**Calculated density, formation energy and mean nearest-neighbour distance for crystals that contain boron**

Calculations with PET-MAD-S 1.6 in UPET gave the density, formation energy and mean nearest-neighbour distance listed here. The table holds 10 crystals that contain boron. Unlike the other columns, the mean atomic mass is not computed. The formula gives it.

| crystal | density (g/cm³) | formation energy (eV/atom) | mean nearest-neighbour distance (Å) | mean atomic mass (u) |
|---|---|---|---|---|
| Ga3BSb4 (P3m1) | 5.6 | 0.028 | 2.5115 | 88 |
| Al2In2BAs5 (R3m) | 4.8 | -0.225 | 2.3823 | 67 |
| AlBAs2 (Cm) | 4.0 | 0.057 | 2.1511 | 47 |
| Ga2B3As5 (R3m) | 5.3 | -0.047 | 2.1443 | 55 |
| AlInB6As4P4 (P1) | 4.3 | -0.084 | 2.0697 | 39 |
| ZrB2 (P6/mmm) | 6.1 | -1.074 | 2.0659 | 38 |
| ZrNb3B8 (P6/mmm) | 6.6 | -0.860 | 2.0168 | 38 |
| AuB3P3 (Pm) | 4.6 | 0.117 | 1.8470 | 46 |
| AlB3AsN3 (P3m1) | 4.2 | -0.793 | 1.7080 | 22 |
| YAl3B2N6 (Cm) | 3.6 | -1.045 | 1.6900 | 23 |

Ga3BSb4 has the largest mean nearest-neighbour distance, at 2.5115 Å. YAl3B2N6 has the smallest, at 1.6900 Å. Crystals with a larger mean nearest-neighbour distance mostly have a higher mean atomic mass as well. ZrB2 and AuB3P3 are one exception. The mean nearest-neighbour distance of ZrB2 is larger (2.0659 Å against 1.8470 Å). But its mean atomic mass is lower (38 u against 46 u).